# Density, volume per atom and Young's modulus in crystals that contain selenium, calculated values

This table covers 10 crystals that contain selenium. It shows the density, volume per atom and Young's modulus of each. The values were computed with r2SCAN, using VASP.

```
crystal              density (g/cm³)  volume per atom (Å³)  Young's modulus (GPa)
Al3CuAs2Se2 (P-4m2)            4.223                  22.2                   96.4
Al2CuAsSe2 (I-4m2)             4.405                  22.0                   90.1
AlCuSe2 (I-42d)                4.775                  21.6                   82.4
MgCd2Te2Se (P3m1)              4.982                  32.4                   39.2
ZnSe (zinc blende)             5.274                  22.7                   76.0
CaSn3Se4 (Pm-3m)               5.453                  27.1                   76.0
CdSe (wurtzite)                5.492                  28.9                   40.6
Cd2HgSe3 (P3m1)                6.277                  29.2                   40.2
Sn3PbSe3S (P4/mmm)             6.368                  27.1                   77.6
CdHg4Se5 (Imm2)                7.362                  29.5                   38.0
```

Al3CuAs2Se2 has the highest Young's modulus in the table, at 96.4 GPa. CdHg4Se5 has the lowest, at 38.0 GPa. The Young's modulus mostly falls as the volume per atom grows. A few crystals may break this pattern. Al3CuAs2Se2 and AlCuSe2 go against this tendency. Al3CuAs2Se2 has the larger volume per atom, 22.2 Å³ against 21.6 Å³. Yet its Young's modulus is higher, 96.4 GPa against 82.4 GPa.

Whether each of these crystals can be made remains open. Such calculations do not answer it. Some exist only on paper.